## Calculated maximum zone-centre phonon frequency without LO shift, volume per atom and lattice parameter c of crystals of space group C222

For 7 crystals of space group C222, the maximum zone-centre phonon frequency without LO shift, volume per atom and lattice parameter c were calculated with UPET at the PET-OMat-S+D3(BJ) level. The results are given in the table. The mean atomic mass is not a result of the calculations but follows directly from the chemical formula.

| crystal | max. phonon at Γ, no LO shift (cm⁻¹) | volume per atom (Å³) | mean atomic mass (u) | c (Å) |
|---|---|---|---|---|
| Ga2InN3 | 641.4 | 12.827 | 49.4 | 4.697 |
| Al5InP6 | 451.0 | 21.023 | 36.3 | 5.525 |
| W2MoSi6 | 437.0 | 13.145 | 70.2 | 6.555 |
| WMo2Si6 | 437.0 | 13.104 | 60.5 | 6.528 |
| Al5InAs6 | 383.0 | 23.614 | 58.3 | 5.742 |
| Ga2InP3 | 372.6 | 21.873 | 57.9 | 5.610 |
| Ga2InSb3 | 210.8 | 30.788 | 103.3 | 6.277 |

Of all entries, Ga2InN3 has the highest maximum zone-centre phonon frequency without LO shift and Ga2InSb3 the lowest, with 641.4 cm⁻¹ and 210.8 cm⁻¹ respectively. Where the maximum zone-centre phonon frequency without LO shift is higher, the volume per atom is mostly smaller. A departure from this tendency is seen for Al5InP6 and WMo2Si6. Although the maximum zone-centre phonon frequency without LO shift of Al5InP6 (451.0 cm⁻¹) is higher than that of WMo2Si6 (437.0 cm⁻¹), its volume per atom is larger, at 21.023 Å³ against 13.104 Å³.